The following table holds formation energies of 10 crystals that contain selenium, as computed with PBEsol in VASP. We take the mean atomic mass from the formula, not from the calculations.

```
crystal               mean atomic mass (u)  formation energy (eV/atom)
Hg3Pb2Se5 (I-4m2)                   141.10                      -0.213
MgPb6Se7 (R-3m)                     130.02                      -0.625
In2CdSe4 (spinel)                    93.99                      -0.524
GaTlSeO (Pmm2)                       92.27                      -0.849
Sn7Se5S2 (C2/m)                      92.14                      -0.445
Mg4Cd4Te3SeS4 (Imm2)                 71.05                      -0.806
Mg3TeSe2 (P-3m1)                     59.74                      -1.093
Zn3SeS2 (P2/m)                       56.54                      -0.493
Mg2SiSe4 (spinel)                    56.08                      -0.785
Mg3Ag2P2Se (P4/mmm)                  53.70                      -0.459
```

For the formation energy, Hg3Pb2Se5 leads the table with -0.213 eV/atom, and Mg3TeSe2 comes last with -1.093 eV/atom. In this table the mean atomic mass and the formation energy show no clear relation. Mean formation energy: -0.754 eV/atom for the 5 crystals that contain magnesium, -0.505 eV/atom for all others. A close match in mean atomic mass (92.27 u for GaTlSeO, 92.14 u for Sn7Se5S2) goes with a clear difference in formation energy (-0.849 eV/atom against -0.445 eV/atom).